# Table of elastic constant C12, elastic constant C11 and transverse speed of sound for crystals of space group P-6m2

The elastic constant C12, elastic constant C11 and transverse speed of sound shown here for 9 crystals of space group P-6m2 come from PET-OMat-S calculations run in UPET 0.3.1.

```json
[
  {"crystal": "Ta2WCN2", "C12 (GPa)": 189, "C11 (GPa)": 598.1, "transverse speed of sound (km/s)": 3.6},
  {"crystal": "TaNb4C5", "C12 (GPa)": 174, "C11 (GPa)": 416.0, "transverse speed of sound (km/s)": 3.1},
  {"crystal": "Co5Ru3", "C12 (GPa)": 160, "C11 (GPa)": 394.8, "transverse speed of sound (km/s)": 3.4},
  {"crystal": "TaNi6W", "C12 (GPa)": 191, "C11 (GPa)": 388.3, "transverse speed of sound (km/s)": 2.8},
  {"crystal": "Ni2CuMo", "C12 (GPa)": 185, "C11 (GPa)": 228.7, "transverse speed of sound (km/s)": 2.2},
  {"crystal": "GaIn5N6", "C12 (GPa)": 124, "C11 (GPa)": 209.1, "transverse speed of sound (km/s)": 2.8},
  {"crystal": "ScZnSi", "C12 (GPa)": 64, "C11 (GPa)": 200.0, "transverse speed of sound (km/s)": 3.1},
  {"crystal": "TiGa2Ag", "C12 (GPa)": 62, "C11 (GPa)": 144.0, "transverse speed of sound (km/s)": 2.7},
  {"crystal": "LiLu2ZnIn2", "C12 (GPa)": 31, "C11 (GPa)": 101.6, "transverse speed of sound (km/s)": 1.9}
]
```

Among these, Ta2WCN2 has the highest transverse speed of sound (3.6 km/s) and LiLu2ZnIn2 has the lowest transverse speed of sound (1.9 km/s). There is a general tendency here: the transverse speed of sound is mostly higher where the elastic constant C11 is higher. TaNi6W and ScZnSi go against the trend. With 388.3 GPa against 200.0 GPa, TaNi6W has the higher elastic constant C11, yet its transverse speed of sound of 2.8 km/s is lower than the 3.1 km/s of ScZnSi.